In the table below are the effective electron mass and band gap of 6 crystals that contain indium. These values were not taken from elsewhere but calculated by us with PBEsol in Elk.

| crystal | structure | electron mass (mₑ) | band gap (eV) |
|---|---|---|---|
| ScInN2 | R-3m | 0.69 | 1.8 |
| YScInN3 | P3m1 | 0.46 | 1.1 |
| ScInN2 | P3m1 | 0.20 | 1.4 |
| ScIn2N3 | P-3m1 | 0.16 | 1.2 |
| ScInN2 | P4/mmm | 0.11 | 0.6 |
| AlInAsP | Pmm2 | 0.10 | 1.0 |

Among these crystals, ScInN2 (R-3m) has the largest band gap, at 1.8 eV, while ScInN2 (P4/mmm) has the smallest, at 0.6 eV. On the whole, crystals with a larger effective electron mass also tend to have a larger band gap, although the trend is not without exceptions. The comparison between YScInN3 and ScInN2 (P3m1) runs the other way. Although the effective electron mass of YScInN3 is larger, at 0.46 mₑ against 0.20 mₑ, its band gap is smaller, at 1.1 eV against 1.4 eV.